**Table of effective hole mass, longitudinal speed of sound and Poisson's ratio for crystals that contain sulfur**

Listed are 9 crystals that contain sulfur. For each, effective hole mass, longitudinal speed of sound and Poisson's ratio were calculated with PBEsol, using the unnamed plane-wave code.

| crystal | structure | hole mass (mₑ) | longitudinal speed of sound (km/s) | Poisson's ratio |
|---|---|---|---|---|
| HfSnS4 | I-4 | 0.996 | 2.163 | 0.246 |
| In4Se5S | P1 | 0.354 | 2.787 | 0.271 |
| AlInS2 | C2/c | 0.506 | 3.234 | 0.296 |
| Ba5SeS4 | C2/m | 0.552 | 4.144 | 0.264 |
| Mg2Cd2SeS3 | Cm | 0.579 | 4.544 | 0.367 |
| MgZn5Se2S4 | P3m1 | 0.380 | 5.003 | 0.324 |
| CdCu2SiSeS3 | Cm | 0.412 | 5.043 | 0.339 |
| LiGaS2 | I-42d | 0.582 | 5.055 | 0.301 |
| Mg6Se5S | P-62m | 0.431 | 5.359 | 0.267 |

Among the crystals listed, effective hole mass is largest for HfSnS4 and smallest for In4Se5S, with 0.996 mₑ and 0.354 mₑ respectively. There is no evident relation between Poisson's ratio and effective hole mass among these crystals. For the 6 entries that contain selenium, the mean effective hole mass is 0.451 mₑ. It is 0.695 mₑ for all other entries.

Whether each crystal can be synthesised is not determined by calculations of this kind, and some of them are hypothetical.